For 14 crystals that contain oxygen, the table gives the band gap and mean nearest-neighbour distance as we calculate them with PBEsol+D3, using SIESTA. We take the mean atomic mass from the formula, not from the calculations.

```json
[
  {"crystal": "KTlO2", "structure": "Fd-3m", "band gap (eV)": 0.00, "mean atomic mass (u)": 68.87, "mean nearest-neighbour distance (Å)": 2.57},
  {"crystal": "KLaSn2O6", "structure": "I-42m", "band gap (eV)": 1.38, "mean atomic mass (u)": 51.14, "mean nearest-neighbour distance (Å)": 2.17},
  {"crystal": "LaAuO2", "structure": "R-3m", "band gap (eV)": 2.66, "mean atomic mass (u)": 91.97, "mean nearest-neighbour distance (Å)": 2.11},
  {"crystal": "ZnIn2O4", "structure": "spinel", "band gap (eV)": 1.27, "mean atomic mass (u)": 51.29, "mean nearest-neighbour distance (Å)": 2.06},
  {"crystal": "GaAgO2", "structure": "P6_3/mmc", "band gap (eV)": 0.67, "mean atomic mass (u)": 52.40, "mean nearest-neighbour distance (Å)": 2.02},
  {"crystal": "MgZn2CdO4", "structure": "Amm2", "band gap (eV)": 0.74, "mean atomic mass (u)": 41.43, "mean nearest-neighbour distance (Å)": 1.98},
  {"crystal": "MgZn2O3", "structure": "Cm", "band gap (eV)": 1.49, "mean atomic mass (u)": 33.84, "mean nearest-neighbour distance (Å)": 1.97},
  {"crystal": "InCuO2", "structure": "R-3m", "band gap (eV)": 0.29, "mean atomic mass (u)": 52.59, "mean nearest-neighbour distance (Å)": 1.92},
  {"crystal": "GaCuO2", "structure": "R-3m", "band gap (eV)": 0.93, "mean atomic mass (u)": 41.32, "mean nearest-neighbour distance (Å)": 1.88},
  {"crystal": "Cu2O", "structure": "Pn-3m", "band gap (eV)": 0.54, "mean atomic mass (u)": 47.70, "mean nearest-neighbour distance (Å)": 1.82},
  {"crystal": "CsLiSO4", "structure": "P6_3", "band gap (eV)": 5.54, "mean atomic mass (u)": 33.70, "mean nearest-neighbour distance (Å)": 1.79},
  {"crystal": "K2CaC2O6", "structure": "R-3m", "band gap (eV)": 4.33, "mean atomic mass (u)": 21.66, "mean nearest-neighbour distance (Å)": 1.66},
  {"crystal": "CO2", "structure": "P3_121", "band gap (eV)": 5.97, "mean atomic mass (u)": 14.67, "mean nearest-neighbour distance (Å)": 1.40},
  {"crystal": "CO2", "structure": "P4_12_12", "band gap (eV)": 6.30, "mean atomic mass (u)": 14.67, "mean nearest-neighbour distance (Å)": 1.38}
]
```

We see mean atomic mass and mean nearest-neighbour distance move together in most rows: a crystal with a higher mean atomic mass usually has a larger mean nearest-neighbour distance. The tendency does not hold for InCuO2 and KLaSn2O6. Although InCuO2 has the higher mean atomic mass of the two, 52.59 u against 51.14 u, its mean nearest-neighbour distance of 1.92 Å is smaller than the 2.17 Å of KLaSn2O6. The tendency fails for Cu2O and MgZn2O3 too. Here Cu2O reaches the higher mean atomic mass (47.70 u against 33.84 u), and yet the mean nearest-neighbour distance of Cu2O is smaller than that of MgZn2O3, at 1.82 Å compared with 1.97 Å.